Here we compare 15 point defects in crystals that contain cobalt. For each, the table gives the change in volume per atom and distance to the site's neighbours. These were calculated with PET-OMat-S, using UPET 0.3.1.

```
crystal     crystal structure                                           defect  change in volume (%)  mean distance to neighbours (Å)
Al6CoNi                 P-6m2                                         16.7% Zn                 -0.96                             2.40
Ga4FeCo3               P4/mmm                                         6.25% Al                 -0.20                             2.50
Fe3Co                    R-3m                                           20% Ni                 -0.05                             2.48
Al2CoAg                P4/mmm  12.5% Ni, −3% biaxial strain in the (001) plane                  0.08                             2.48
Co3PtSi4                   R3                                         12.5% Ni                  0.31                             2.60
Co2Ni9Pt               P4/mmm                                         5.56% Cu                  0.37                             2.50
Co3Ni3Sb2                P4mm                                         8.33% Cu                  0.43                             2.64
TaNb2Co8Ni               Pmm2                                         6.25% Mn                  0.70                             2.59
LiCoAs                 P4/nmm                                           25% Ga                  0.83                             2.68
Fe5Co2Ni3              P4/mmm                                           10% Zn                  0.84                             2.53
CoNi3Si8                 R-3m                                         4.17% As                  1.28                             2.39
FeCoNiPt                 Pmmm                                         12.5% Pd                  1.29                             2.65
ZrHfCo4Si4             P4/mmm                                         12.5% Al                  1.96                             2.41
CrCo2Si               Heusler                       Sn-doped, cell of 32 atoms                  2.52                             2.56
CoP3                     Im-3                                         8.33% Te                  5.14                             2.46
```

In this table, knowing the change in volume per atom of a crystal tells us little about its distance to the site's neighbours. The distance to the site's neighbours is largest for LiCoAs with 25% Ga (2.68 Å). It is smallest for CoNi3Si8 with 4.17% As (2.39 Å).